**Computed distance to the site's neighbours, change in volume per atom and density of states near the Fermi level for point defects in crystals that contain ruthenium**

Below are distance to the site's neighbours, change in volume per atom and density of states near the Fermi level for 16 point defects in crystals that contain ruthenium. All numbers come from our own PBE calculations in VASP.

```
crystal      crystal structure                      defect  mean distance to neighbours (Å)  change in volume (%)  DOS within 0.4 eV of the Fermi level (states/eV per atom)
RuBiO3                     R3c                     16.7% P                           2.2263                12.815                                                      0.569
SrRuO3                    Imma                    16.7% Cl                           2.4011                11.946                                                      0.542
Al6Co3AgRu2              P-3m1                    16.7% Cd                           2.9375                 5.362                                                      0.595
Al2NiRu                   P4mm                    16.7% Sn                           2.8769                 4.707                                                      0.479
RuSi                 CsCl type  Sn-doped, cell of 32 atoms                           2.6415                 2.283                                                      0.174
IrRuSi4                 P4/mmm  Au-doped, cell of 24 atoms                           2.5957                 2.164                                                      0.430
Ir3RuO8                   Cmmm  Sb-doped, cell of 24 atoms                           2.0315                 1.699                                                      0.452
TiRuO4                 P-42_1m                     6.25% N                           2.0760                 1.261                                                      0.524
Ru                         fcc  Au-doped, cell of 27 atoms                           2.7610                 0.961                                                      1.058
CoRu2Sn                Heusler  Ag-doped, cell of 32 atoms                           2.7444                 0.781                                                      1.276
NiRu                      R-3m  Al-doped, cell of 32 atoms                           2.6398                 0.670                                                      1.429
RhRu4                 P6_3/mmc                    16.7% Pt                           2.7232                 0.305                                                      0.976
Al3Ru2                  I4/mmm                    16.7% Ga                           2.7953                 0.304                                                      0.361
LaRu3Si2                P6/mmm                    8.33% Ga                           2.5631                 0.299                                                      0.816
FeNi4Ru3                  R-3m                      25% Co                           2.5888                 0.181                                                      1.365
ScRuP                    P-62m                    11.1% Hf                           2.8129                 0.029                                                      0.395
```

The change in volume per atom does not follow the density of states near the Fermi level in any clear way here. The density of states near the Fermi level is highest for Al-doped NiRu (1.429 states/eV per atom) and lowest for Sn-doped RuSi (0.174 states/eV per atom). The 3 crystals that contain nickel have a mean density of states near the Fermi level of 1.091 states/eV per atom. The others average 0.628 states/eV per atom.